Below you'll find the density of states near the Fermi level and substitution energy of 8 germanium-doped crystals. Everything was calculated in VASP 6.6.1 at the PBEsol level.

| crystal | crystal structure | defect | DOS within 0.4 eV of the Fermi level (states/eV per atom) | substitution energy (eV) |
|---|---|---|---|---|
| Ta2NbAl12W | Pmmm | Ge-doped, cell of 32 atoms | 0.2 | 0.6 |
| PdPt3Si4 | Pm | Ge-doped, cell of 32 atoms | 0.2 | 0.5 |
| AcN | wurtzite | Ge-doped, cell of 48 atoms | 0.3 | 2.7 |
| Al3Ru2 | I4/mmm | Ge-doped, cell of 25 atoms | 0.3 | 0.3 |
| Al5Cu | P-3m1 | Ge-doped, cell of 24 atoms | 0.4 | 0.3 |
| SiSn | Ama2 | Ge-doped, cell of 32 atoms | 0.4 | -0.2 |
| La2AuPt3Si4 | C2 | Ge-doped, cell of 30 atoms | 0.4 | 0.4 |
| AlRu | R-3m | Ge-doped, −1.5% biaxial strain in the (111) plane, cell of 32 atoms | 0.7 | 0.3 |

Crystals with a higher density of states near the Fermi level mostly have a lower substitution energy. One exception is Ge-doped AcN against Ge-doped PdPt3Si4: Ge-doped AcN has the higher density of states near the Fermi level (0.3 states/eV per atom versus 0.2 states/eV per atom), but its substitution energy is higher, 2.7 eV versus 0.5 eV.

Compare Ge-doped La2AuPt3Si4 with Ge-doped Al3Ru2 as well: Ge-doped La2AuPt3Si4 has a higher density of states near the Fermi level, 0.4 states/eV per atom against 0.3 states/eV per atom, and still its substitution energy of 0.4 eV is higher than the 0.3 eV we get for Ge-doped Al3Ru2. The highest substitution energy in the table belongs to Ge-doped AcN, at 2.7 eV, and the lowest to Ge-doped SiSn, at -0.2 eV. A note on the defects: they are neutral, and the energies assume atoms are exchanged with the pure elements.